For 15 crystals of space group I4_1/amd I calculated band gap, volume per atom and maximum zone-centre phonon frequency without LO shift with PBEsol. The runs were done in VASP 6.6.1, and the results are in the table.

```
crystal  band gap (eV)  volume per atom (Å³)  max. phonon at Γ, no LO shift (cm⁻¹)
ZrTiO4             3.4                 12.20                                899.17
NbAl               0.0                 16.49                                338.65
ZnSnO2             0.0                 13.15                                414.88
LuVSe4             0.2                 25.93                                394.07
LiYO2              4.3                 12.54                                504.54
SrCrO4             2.4                 15.29                                930.66
TiSnO4             2.7                 12.11                                881.01
ZrSnO4             2.5                 13.12                                821.74
CdFe2O4            0.0                 11.58                                615.41
LaGe2              0.0                 23.25                                217.64
MgCrO4             2.0                 11.19                                964.14
AgSn               0.0                 20.92                                131.81
HfTiSe4            0.8                 25.10                                366.19
ZrSiSe4            0.7                 24.46                                459.47
TiAl               0.0                 15.97                                347.97
```

Splitting the table, the 8 crystals that contain oxygen average 2.2 eV in band gap, against 0.2 eV for all others. In most cases, the crystal with the larger band gap also has the higher maximum zone-centre phonon frequency without LO shift. The tendency breaks for LiYO2 and MgCrO4. Although the band gap of LiYO2 (4.3 eV) is larger than that of MgCrO4 (2.0 eV), the maximum zone-centre phonon frequency without LO shift of LiYO2 (504.54 cm⁻¹) is lower than that of MgCrO4 (964.14 cm⁻¹).